Computed minimum direct gaps of selected crystals that contain indium

Listed here are the minimum direct gaps of 15 crystals that contain indium, as obtained from HSEsol calculations run in VASP. The crystal structures had been relaxed with PBE before these calculations. The mean atomic mass in the table is not a result of the calculations. It follows directly from the formula.

| crystal | structure | mean atomic mass (u) | minimum direct gap (eV) |
|---|---|---|---|
| InBP2 | P-4m2 | 46.9 | 1.1 |
| ScInCu2O4 | P-3m1 | 43.9 | 2.8 |
| InSe | Pnnm | 96.9 | 1.8 |
| GaIn2N3 | I-4m2 | 56.9 | 0.8 |
| ScInN2 | R-3m | 46.9 | 3.4 |
| GaInO3 | R3c | 46.5 | 3.1 |
| GaInO3 | R32 | 46.5 | 3.1 |
| AlIn2AsP2 | P3m1 | 65.6 | 1.2 |
| Al2GaInN4 | P-42m | 36.8 | 2.9 |
| Ga2InN3 | P-3m1 | 49.4 | 1.4 |
| NaInO2 | R-3m | 42.5 | 2.2 |
| In3BN4 | P3m1 | 51.4 | 1.0 |
| Y2GaInN4 | I-4m2 | 52.3 | 2.6 |
| GaInN2 | R3m | 53.1 | 1.1 |
| AlInO3 | P6_3/mmc | 38.0 | 4.0 |

If one sorts the crystals by minimum direct gap, the mean atomic mass mostly moves the other way: a larger minimum direct gap tends to come with a lower mean atomic mass. Compare InSe with In3BN4. The minimum direct gap of InSe is larger (1.8 eV against 1.0 eV), while its mean atomic mass is higher (96.9 u against 51.4 u), contrary to the tendency. The mean minimum direct gap is 3.0 eV for the 5 crystals that contain oxygen and 1.7 eV for all others.

Whether each of these crystals can be made is not something these calculations answer. Some of them exist only on paper.